Calculations with PBE in Quantum ESPRESSO 7.5 gave the minimum direct gap, effective electron mass and formation energy of 6 crystals of space group P3_221 that contain oxygen. These values are collected in the table. The mean atomic mass comes from the formula alone. No calculation is needed for it.

| crystal | minimum direct gap (eV) | mean atomic mass (u) | electron mass (mₑ) | formation energy (eV/atom) |
|---|---|---|---|---|
| SiO2 | 6.00 | 20.0 | 0.51 | -2.7925 |
| AlPO4 | 5.70 | 20.3 | 0.52 | -2.6238 |
| AlAsO4 | 3.87 | 27.7 | 0.53 | -1.9056 |
| SnO2 | 1.91 | 50.2 | 0.37 | -1.2497 |
| AlNO4 | 5.49 | 17.5 | 0.58 | -0.9395 |
| InNO4 | 1.92 | 32.1 | 0.33 | -0.4831 |

The effective electron mass is largest for AlNO4 and smallest for InNO4. The values are 0.58 mₑ and 0.33 mₑ. Crystals with a larger effective electron mass mostly have a lower mean atomic mass. AlAsO4 and SiO2 break the tendency. With 0.53 mₑ, the effective electron mass of AlAsO4 is larger than the 0.51 mₑ of SiO2. Its mean atomic mass, 27.7 u, is higher than the 20.0 u of SiO2.